Calculated volume per atom, minimum optical phonon frequency, formation energy and density of crystals of space group Cmce

This table gives calculated values, not measured ones: the volume per atom, minimum optical phonon frequency, formation energy and density of 8 crystals of space group Cmce, obtained with MACE-MPA-0 in MACE.

| crystal | volume per atom (Å³) | min. optical phonon at Γ (cm⁻¹) | formation energy (eV/atom) | density (g/cm³) |
|---|---|---|---|---|
| Ca2RhO4 | 12.78 | -112 | -2.1572 | 4.6 |
| Ca2OsO4 | 12.82 | -111 | -2.2061 | 6.2 |
| LaSeO | 20.96 | 56 | -2.7180 | 6.2 |
| LaTeO | 23.32 | 52 | -2.5003 | 6.7 |
| Ca2IrO4 | 12.91 | -122 | -2.1412 | 6.2 |
| LaSn2 | 29.73 | -33 | -0.5500 | 7.0 |
| Sr2Tl2CuO6 | 15.11 | -55 | -1.5970 | 7.4 |
| LaSO | 19.65 | 106 | -2.7540 | 5.3 |

Crystals with a higher minimum optical phonon frequency mostly have a larger volume per atom as well. LaSO departs from this tendency: its minimum optical phonon frequency is higher than that of LaSn2 (106 cm⁻¹ against -33 cm⁻¹), yet its volume per atom is smaller (19.65 Å³ against 29.73 Å³). For the 4 crystals that contain lanthanum, the mean minimum optical phonon frequency comes to 45 cm⁻¹. The remaining crystals average -100 cm⁻¹. With only one element exchanged down its group, the minimum optical phonon frequency drops step by step: LaSO 106 cm⁻¹, LaSeO 56 cm⁻¹, LaTeO 52 cm⁻¹. Of all entries, LaSO reaches the highest minimum optical phonon frequency (106 cm⁻¹), while Ca2IrO4 shows the lowest (-122 cm⁻¹). We report imaginary phonon frequencies as negative numbers in the table. A structure with one or more of them is not stable in this form.